In this example, the chgnet package and CHGNet 0.3.0 were used to calculate the mean nearest-neighbour distance and density for 10 crystals that contain aluminium, and the results are collected in the table below. Strictly speaking, the mean atomic mass is not a result of these calculations but a value that follows from the formula.

```
crystal     structure  mean atomic mass (u)  mean nearest-neighbour distance (Å)  density (g/cm³)
La2AlNiO6      P4/mmm                    46                               2.0589              6.7
AlGa7N8            Cm                    39                               1.9480              5.6
Y3AlN4           Cmmm                    44                               2.2977              5.4
Ti4AlN3      P6_3/mmc                    33                               2.1812              4.7
Al3InN4          P3m1                    31                               1.9209              4.4
GaAl3As4          R3m                    56                               2.4815              4.0
Y2Al8Co        P4/mmm                    41                               2.7287              3.8
AlInP2          P-4m2                    51                               2.4280              3.7
LiAl3      Cu3Au type                    22                               2.8470              2.2
MgAl             Pmma                    26                               2.9478              2.2
```

The largest mean nearest-neighbour distance belongs to MgAl, at 2.9478 Å. At the other end sits Al3InN4, whose mean nearest-neighbour distance of 1.9209 Å is the smallest in the table. One trend stands out: when the density is higher, the mean nearest-neighbour distance is in most cases smaller. Exceptions do occur, such as La2AlNiO6 compared with Al3InN4. With 6.7 g/cm³ against 4.4 g/cm³, La2AlNiO6 has the higher density, but its mean nearest-neighbour distance (2.0589 Å) is larger than that of Al3InN4 (1.9209 Å).